A table of defect formation energy, maximum shift of a host atom and outward shift of the neighbours for point defects in crystals that contain selenium

The following table gives calculated values for the defect formation energy, maximum shift of a host atom and outward shift of the neighbours of 14 point defects in crystals that contain selenium. The calculations were carried out in UPET 0.3.1 with PET-MAD-S 1.6.

| crystal | crystal structure | defect | defect formation energy (eV) | max. shift of a host atom (Å) | mean outward shift of neighbours (Å) |
|---|---|---|---|---|---|
| Zn2TeSe | R3m | Te vacancy, +0.5% biaxial strain in the (0001) plane, cell of 27 atoms | 3.0 | 0.78 | -0.41 |
| Cd5HgTeSe5 | P3m1 | Cd vacancy (site 1 of 5), cell of 35 atoms | 2.5 | 0.33 | -0.33 |
| Cd4Te2SeS | Pm | Te vacancy (site 1 of 2), cell of 31 atoms | 2.0 | 0.87 | -0.32 |
| ZnHg4Se5 | R3m | Se vacancy (site 3 of 5), cell of 29 atoms | 1.6 | 2.03 | -0.24 |
| In2Se3 | P6_1 | Se vacancy (site 1 of 3), cell of 29 atoms | 1.8 | 0.76 | -0.18 |
| Ga2TeSe | – | Te vacancy (site 3 of 3), sheet, cell of 35 atoms | 2.5 | 0.63 | -0.17 |
| Cd2TeSe | P3m1 | Se-on-Te antisite, cell of 36 atoms | -0.4 | 0.16 | -0.13 |
| BiSb3Te2Se4 | – | Se vacancy (site 1 of 4), sheet, cell of 19 atoms | 1.4 | 0.19 | -0.07 |
| CdHgSeS | Pmm2 | Se-on-Hg antisite, cell of 32 atoms | 2.0 | 0.72 | 0.02 |
| PtSe2 | – | Pt-on-Se antisite, sheet, cell of 36 atoms | 3.8 | 0.05 | 0.03 |
| TaMo3Se8 | – | Se vacancy (site 2 of 4), sheet, cell of 35 atoms | 3.0 | 0.11 | 0.04 |
| BiSbSe3 | – | Bi vacancy, sheet, cell of 34 atoms | 2.3 | 0.16 | 0.04 |
| CuSe2 | Pa-3 | Cu vacancy, cell of 23 atoms | 0.5 | 0.07 | 0.06 |
| Pb3TeSeS | P3m1 | Pb vacancy (next to 3 S and 3 Se), cell of 23 atoms | 1.7 | 0.20 | 0.15 |

Broadly speaking, the outward shift of the neighbours decreases as the maximum shift of a host atom increases in this set, so that a larger maximum shift of a host atom generally means a smaller outward shift of the neighbours. The tendency does not hold for every pair. Compare the Pb vacancy in Pb3TeSeS and the Pt-on-Se antisite in PtSe2: the Pb vacancy in Pb3TeSeS has the larger maximum shift of a host atom (0.20 Å against 0.05 Å), while its outward shift of the neighbours is larger (0.15 Å against 0.03 Å). Of the crystals in the table, the Pb vacancy in Pb3TeSeS has the largest outward shift of the neighbours, 0.15 Å, and the Te vacancy in Zn2TeSe has the smallest, -0.41 Å. Each defect is neutral, and its energy is taken relative to the pure elements, with which atoms are exchanged.